**Table of volume per atom, formation energy, band gap on the k-point mesh and maximum atomic spin moment for crystals of space group C2/c**

For 11 crystals of space group C2/c, we calculated the volume per atom, formation energy, band gap on the k-point mesh and maximum atomic spin moment with PBE+U in VASP 6.6.1, and the results are listed in the table. Gaps under 0.1 eV are given as zero.

| crystal | volume per atom (Å³) | formation energy (eV/atom) | gap on the k-point mesh (eV) | max. spin moment of an atom (μB) |
|---|---|---|---|---|
| BaYNiF7 | 14.60 | -3.690 | 4.6 | 1.8 |
| BaGa2Fe2O7 | 15.90 | -2.217 | 3.1 | 4.2 |
| LiFeSi2O6 | 10.83 | -2.765 | 3.0 | 4.3 |
| TaFePbO5 | 14.66 | -2.400 | 2.4 | 4.2 |
| Li2MnAs2O7 | 14.81 | -2.022 | 2.0 | 4.6 |
| MnTlCu2F7 | 14.77 | -2.196 | 0.8 | 4.6 |
| Li4NiBiO6 | 9.94 | -1.777 | 0.8 | 1.2 |
| CrHg2O3 | 14.87 | -1.210 | 0.2 | 2.9 |
| LiNi2PbF9 | 12.47 | -2.303 | 0.1 | 1.8 |
| CrOsO5 | 16.00 | -1.583 | 0.0 | 2.0 |
| VAu2O3 | 15.77 | -1.267 | 0.0 | 0.5 |

The formation energy runs from -3.690 eV/atom for BaYNiF7 up to -1.210 eV/atom for CrHg2O3. In most cases, going to a crystal with a larger band gap on the k-point mesh brings a lower formation energy. The tendency does not hold everywhere. Take Li2MnAs2O7 and LiNi2PbF9: Li2MnAs2O7 has the larger band gap on the k-point mesh, 2.0 eV against 0.1 eV, but its formation energy of -2.022 eV/atom is higher than the -2.303 eV/atom of LiNi2PbF9. Among the crystals that contain fluorine, of which there are 3, the formation energy averages -2.730 eV/atom. The rest of the table averages -1.905 eV/atom.